### Density of states near the Fermi level and Fermi velocity of crystals that contain tellurium

For 8 crystals that contain tellurium, the density of states near the Fermi level and Fermi velocity below were computed with r2SCAN using VASP 6.6.1. All structures had been relaxed with PBEsol first. The mean atomic mass is not a calculated result but follows from the formula.

| crystal | structure | DOS within 0.2 eV of the Fermi level (states/eV per atom) | mean atomic mass (u) | mean Fermi velocity (×10⁵ m/s) |
|---|---|---|---|---|
| CdSiTeC | P3m1 | 0.215 | 70 | 3.05 |
| GaAgTe2 | R-3m | 0.478 | 108 | 7.03 |
| KVTe2 | R3m | 0.816 | 86 | 1.47 |
| GaTlTeSe | P4mm | 0.366 | 120 | 7.04 |
| HgTe | rock salt | 0.536 | 164 | 8.40 |
| Fe2SbTe | P-6m2 | 0.889 | 90 | 2.77 |
| AuSbTe2 | P3m1 | 0.300 | 143 | 4.38 |
| AuSbTe2 | R3m | 0.526 | 143 | 9.16 |

The Fermi velocity does not follow the density of states near the Fermi level in any clear way here. The density of states near the Fermi level ranges from 0.215 states/eV per atom for CdSiTeC to 0.889 states/eV per atom for Fe2SbTe.